## Calculated elastic constant C12, maximum zone-centre phonon frequency without LO shift, elastic constant C13 and longitudinal speed of sound of crystals that contain iodine

For 8 crystals that contain iodine, the elastic constant C12, maximum zone-centre phonon frequency without LO shift, elastic constant C13 and longitudinal speed of sound were calculated with UPET at the PET-OMAD-S level. The results are given in the table.

```json
[
  {"crystal": "Cs2YAgI6", "structure": "P4/mmm", "C12 (GPa)": 8.0, "max. phonon at Γ, no LO shift (cm⁻¹)": 171, "C13 (GPa)": 7.39, "longitudinal speed of sound (km/s)": 2.238},
  {"crystal": "CuI", "structure": "wurtzite", "C12 (GPa)": 39.1, "max. phonon at Γ, no LO shift (cm⁻¹)": 156, "C13 (GPa)": 34.18, "longitudinal speed of sound (km/s)": 3.405},
  {"crystal": "BaSrAsI", "structure": "R3m", "C12 (GPa)": 14.1, "max. phonon at Γ, no LO shift (cm⁻¹)": 144, "C13 (GPa)": 16.79, "longitudinal speed of sound (km/s)": 3.052},
  {"crystal": "Sc3C2I", "structure": "P-3m1", "C12 (GPa)": 45.3, "max. phonon at Γ, no LO shift (cm⁻¹)": 566, "C13 (GPa)": 43.17, "longitudinal speed of sound (km/s)": 6.355},
  {"crystal": "MgZr2IN3", "structure": "P4/mmm", "C12 (GPa)": 122.4, "max. phonon at Γ, no LO shift (cm⁻¹)": 646, "C13 (GPa)": 26.12, "longitudinal speed of sound (km/s)": 5.657},
  {"crystal": "CsCaIBr2", "structure": "P4/mmm", "C12 (GPa)": 9.2, "max. phonon at Γ, no LO shift (cm⁻¹)": 202, "C13 (GPa)": 6.51, "longitudinal speed of sound (km/s)": 2.896},
  {"crystal": "BaSrPI", "structure": "R3m", "C12 (GPa)": 14.5, "max. phonon at Γ, no LO shift (cm⁻¹)": 211, "C13 (GPa)": 17.84, "longitudinal speed of sound (km/s)": 3.295},
  {"crystal": "YTi2S4I", "structure": "P4/mmm", "C12 (GPa)": 60.0, "max. phonon at Γ, no LO shift (cm⁻¹)": 383, "C13 (GPa)": 17.93, "longitudinal speed of sound (km/s)": 5.125}
]
```

The highest maximum zone-centre phonon frequency without LO shift in the table is found for MgZr2IN3 (646 cm⁻¹), and the lowest for BaSrAsI (144 cm⁻¹). A tendency is observed for the maximum zone-centre phonon frequency without LO shift to be higher where the elastic constant C12 is higher. Not every pair fits. For CuI the elastic constant C12 is 39.1 GPa and the maximum zone-centre phonon frequency without LO shift is 156 cm⁻¹. For CsCaIBr2 they are 9.2 GPa and 202 cm⁻¹. The maximum zone-centre phonon frequency without LO shift of CuI is lower, although its elastic constant C12 is higher. An exception is likewise recorded for BaSrAsI relative to Cs2YAgI6. The higher elastic constant C12 belongs to BaSrAsI, at 14.1 GPa against 8.0 GPa, yet a maximum zone-centre phonon frequency without LO shift of 144 cm⁻¹ is obtained for BaSrAsI, which is lower than the 171 cm⁻¹ of Cs2YAgI6.